Electron affinity, ionisation energy, minimum direct gap and mean nearest-neighbour distance for a set of films that contain zinc

Here we compare 6 films that contain zinc. For each one the table gives the electron affinity, ionisation energy, minimum direct gap and mean nearest-neighbour distance. The values come from PBE+D3(BJ) calculations in CP2K 2026.2.

| crystal | crystal structure | film | electron affinity (eV) | ionisation energy (eV) | minimum direct gap (eV) | mean nearest-neighbour distance (Å) |
|---|---|---|---|---|---|---|
| ZnO(10-10) | wurtzite | 8.4 Å | 4.84 | 5.910 | 1.067 | 1.9248 |
| ZnCdTeS(110) | – | 9 Å, S at the surface | 4.38 | 5.446 | 1.070 | 2.4708 |
| ZnCdTeSe(110) | – | 9 Å, Se at the surface | 4.16 | 5.434 | 1.271 | 2.5530 |
| ZnCdSeS(11-20) | R3m | 4.1 Å | 3.70 | 5.931 | 2.232 | 2.3615 |
| Zn3SO2(100) | Imm2 | 3.5 Å | 3.61 | 6.229 | 2.665 | 1.9588 |
| ZnCdTe2(110) | – | 9 Å, Te at the surface | 3.22 | 4.864 | 1.645 | 2.6653 |

Zn3SO2(100) has the highest ionisation energy in the table, at 6.229 eV. ZnCdTe2(110) has the lowest, at 4.864 eV. As a rule, a higher ionisation energy comes with a smaller mean nearest-neighbour distance. The rule is a tendency, not a law.

ZnO(10-10) has an ionisation energy of 5.910 eV and a mean nearest-neighbour distance of 1.9248 Å. ZnCdSeS(11-20) has a higher ionisation energy, 5.931 eV. Its mean nearest-neighbour distance, 2.3615 Å, is nonetheless larger. This pair goes against the trend. ZnO(10-10) and ZnCdSeS(11-20) have nearly the same ionisation energy, 5.910 eV and 5.931 eV. Their mean nearest-neighbour distance differs clearly: 1.9248 Å against 2.3615 Å. The 3 crystals that contain tellurium have a mean ionisation energy of 5.248 eV. The others have a mean of 6.023 eV.